**Crystals of space group P4/mmm: density and maximum atomic spin moment**

We use VASP with r2SCAN-L to calculate the density and maximum atomic spin moment of 9 crystals of space group P4/mmm. The table shows the results.

```
crystal	density (g/cm³)	max. spin moment of an atom (μB)
FePt	14.848	3.0
FeNiPt2	15.265	3.2
NiPt	15.771	0.8
CaNiO2	4.780	0.2
FeNi	8.509	2.7
CaCrO2	4.295	2.7
CaMnO2	4.399	3.2
FeCu	8.363	2.7
HfVCo2	10.261	1.2
```

Taking the 4 crystals that contain iron as one group, we obtain a mean maximum atomic spin moment of 2.9 μB. The other crystals give 1.6 μB. In this table, the density and the maximum atomic spin moment show no clear relation.